Crystals of space group Fm-3m that contain sulfur: lattice parameter a and formation energy

The table below gives calculated lattice parameter a and formation energy for 9 crystals of space group Fm-3m that contain sulfur, obtained with PBEsol as implemented in CP2K. Unlike the other columns, the mean atomic mass comes straight from the composition and involves no calculation of the crystal.

| crystal | a (Å) | mean atomic mass (u) | formation energy (eV/atom) |
|---|---|---|---|
| Ba2ZnWS6 | 9.6341 | 72 | -1.149 |
| Sr2MgSO6 | 7.5817 | 33 | -2.229 |
| AlPb2PS6 | 9.3196 | 66 | -0.286 |
| Ca2MgSO6 | 7.3933 | 23 | -2.226 |
| Ba2MgSO6 | 7.8744 | 43 | -2.112 |
| ScPb2PS6 | 9.4418 | 68 | -0.534 |
| YPb2PS6 | 9.6147 | 73 | -0.548 |
| Ba2ZrTiS6 | 9.7615 | 61 | -1.777 |
| Sr2MgReS6 | 9.5727 | 58 | -1.039 |

On the whole, lattice parameter a and mean atomic mass rise together: where the lattice parameter a is larger, the mean atomic mass tends to be higher as well. Ba2ZrTiS6 and ScPb2PS6 go against this tendency. The lattice parameter a of Ba2ZrTiS6 is larger (9.7615 Å compared with 9.4418 Å), but its mean atomic mass, at 61 u, is lower than the 68 u of ScPb2PS6.

Sr2MgReS6 and AlPb2PS6 also run against the trend. At 9.5727 Å, the lattice parameter a of Sr2MgReS6 is larger than that of AlPb2PS6, which is 9.3196 Å. Even so, Sr2MgReS6 has the lower mean atomic mass: 58 u, compared with 66 u for AlPb2PS6. At 9.7615 Å, the lattice parameter a of Ba2ZrTiS6 is the largest in the table, whereas that of Ca2MgSO6, at 7.3933 Å, is the smallest.